Each of the 12 sheets that contain selenium in this table has its density of states near the Fermi level and work function given, calculated with LDA in GPAW 26.7.0 with local orbitals. The geometries come from an earlier relaxation with PBE+D3(BJ), not from the method used for the values.

| crystal | form | DOS within 0.2 eV of the Fermi level (states/eV per atom) | work function (eV) |
|---|---|---|---|
| ZrHfTe2Se2 | 2 layers | 0.215 | 5.2 |
| TiWSe2S2 | single layer | 0.466 | 6.0 |
| HfTaSe4 | single layer | 0.378 | 5.1 |
| TaBiSe4 | 2 layers | 0.269 | 5.6 |
| TiSnSe4 | 2 layers | 0.233 | 5.9 |
| TiSnSe2S2 | 2 layers | 0.192 | 6.1 |
| TaSe2 | 2 layers | 0.779 | 5.7 |
| TaSnSe4 | single layer | 0.445 | 5.5 |
| NbSe2 | 5 layers | 0.908 | 5.9 |
| TaMoSe4 | 3 layers | 0.577 | 5.7 |
| NbSeS | 2 layers | 0.868 | 5.9 |
| TaBiSe2S2 | single layer | 0.231 | 5.8 |

In this table the density of states near the Fermi level and the work function show no clear relation. Mean work function: 6.0 eV for the 3 crystals that contain titanium, 5.6 eV for all others. The work function ranges from 5.1 eV for HfTaSe4 up to 6.1 eV for TiSnSe2S2.